## On the substitution energy and distance to the site's neighbours of point defects in crystals that contain copper

Calculations with r2SCAN+D3(BJ)-ATM in the unnamed code yield the substitution energy and distance to the site's neighbours for 10 point defects in crystals that contain copper. These values make up the table.

| crystal | crystal structure | defect | substitution energy (eV) | mean distance to neighbours (Å) |
|---|---|---|---|---|
| Cu3PSe4 | I-42m | Si-doped, cell of 32 atoms | -1.32 | 2.29 |
| CuGe2As3 | Cc | Si-doped, cell of 36 atoms | -0.10 | 2.39 |
| CuAgHgSiSe4 | I-4 | Ga-doped, cell of 32 atoms | 0.03 | 2.61 |
| GaCuSe2 | I-42d | Tl-doped, cell of 32 atoms | 1.32 | 2.65 |
| Cu2ZnSnSe4 | I-4 | Nb-doped, cell of 40 atoms | 1.36 | 2.49 |
| CdCu2SnSe4 | I-42m | Bi-doped, cell of 32 atoms | 1.07 | 2.75 |
| InCuSe2 | I-42d | Ca-doped, cell of 32 atoms | -1.92 | 2.78 |
| CaCuAs | P6_3/mmc | Te-doped, cell of 24 atoms | 0.88 | 2.54 |
| Ga2CuAsSe2 | I-4m2 | Sn-doped, cell of 54 atoms | 1.73 | 2.51 |
| Ga2CuAgTe2Se2 | C2 | Sb-doped, cell of 40 atoms | 1.12 | 2.59 |

Sorting the crystals by substitution energy leaves their distances to the site's neighbours without a recognizable pattern. Of the crystals in the table, 3 contain gallium. Their substitution energy averages 1.39 eV, against 0.00 eV for the others. The substitution energy is highest for Sn-doped Ga2CuAsSe2 (1.73 eV). It is lowest for Ca-doped InCuSe2 (-1.92 eV).

The defects are neutral. Their energies refer to atoms exchanged with the pure elements.